The table below lists the minimum direct gap, ionisation energy, surface energy and electron affinity of 12 films with (001) faces. All values were calculated with PBE in VASP.

| crystal | crystal structure | film | minimum direct gap (eV) | ionisation energy (eV) | surface energy (J/m²) | electron affinity (eV) |
|---|---|---|---|---|---|---|
| Rb5H4Cl(001) | I4/mmm | 6.2 Å | 2.8 | 3.6 | 0.1 | 0.842 |
| K3BrCl2(001) | Immm | 6.9 Å | 3.9 | 5.4 | 0.3 | 1.562 |
| Sc2AlN3(001) | C2/m | 11.8 Å | 1.1 | 3.6 | 1.9 | 2.790 |
| PbSe(001) | rock salt | 12.4 Å | 1.0 | 4.5 | 0.2 | 3.491 |
| YNbO4(001) | P2/c | 10.6 Å | 3.6 | 7.2 | 0.8 | 3.677 |
| CsI3(001) | Pnma | 10.5 Å | 2.0 | 6.0 | 0.1 | 4.072 |
| SiO2(001) | rutile | 16.2 Å | 2.4 | 6.7 | 2.6 | 4.253 |
| TiO2(001) | I4_1/amd | 4.9 Å | 2.1 | 6.2 | 1.0 | 4.358 |
| ZnO(001) | rock salt | 13.0 Å | 1.9 | 5.2 | 0.6 | 4.522 |
| Ga2O3(001) | C2/m | 5.7 Å | 1.3 | 6.8 | 0.7 | 5.512 |
| ZnBi2O6(001) | P4_2/mnm | 5.0 Å | 0.7 | 6.7 | 1.4 | 6.237 |
| GeSnO4(001) | I4_1/a | 5.5 Å | 1.3 | 7.7 | 0.6 | 6.464 |

Looking down the table, one sees that the electron affinity mostly follows the ionisation energy: crystals with a higher ionisation energy usually have a larger electron affinity. The trend does not hold for YNbO4(001) and ZnO(001). Although YNbO4(001) has the higher ionisation energy of the two (7.2 eV against 5.2 eV), its electron affinity is smaller than that of ZnO(001) (3.677 eV against 4.522 eV). The mean ionisation energy is 6.6 eV for the 7 crystals that contain oxygen and 4.6 eV for all other entries.